**Density, Young's modulus and mean nearest-neighbour distance across crystals with the rock-salt structure**

For 8 crystals with the rock-salt structure, the density, Young's modulus and mean nearest-neighbour distance were computed at the rVV10 level with VASP 6.6.1. The table gives the results. Unlike the other columns, the mean atomic mass comes from the formula and not from the calculations.

```
crystal  density (g/cm³)  mean atomic mass (u)  Young's modulus (GPa)  mean nearest-neighbour distance (Å)
PbTe                7.70                   167                  59.82                               3.3047
TaC                13.96                    96                 504.84                               2.2557
HfC                12.36                    95                 425.43                               2.3393
LaN                 6.66                    76                 172.66                               2.6712
GeSe                5.31                    76                  99.91                               2.8720
SnO                 6.55                    67                  73.81                               2.5749
ZrC                 6.43                    52                 380.30                               2.3708
VC                  5.70                    31                 493.14                               2.0932
```

The Young's modulus and the mean nearest-neighbour distance tend to move in opposite directions. Where the Young's modulus is higher, the mean nearest-neighbour distance is mostly smaller. Compare TaC and VC: the Young's modulus is 504.84 GPa for TaC and 493.14 GPa for VC, while the mean nearest-neighbour distance is 2.2557 Å and 2.0932 Å. Against the tendency, the mean nearest-neighbour distance of TaC is larger. The Young's modulus spans from 59.82 GPa for PbTe to 504.84 GPa for TaC. Crystals that contain carbon (4 in the table) reach a mean Young's modulus of 450.93 GPa, compared with 101.55 GPa for the rest.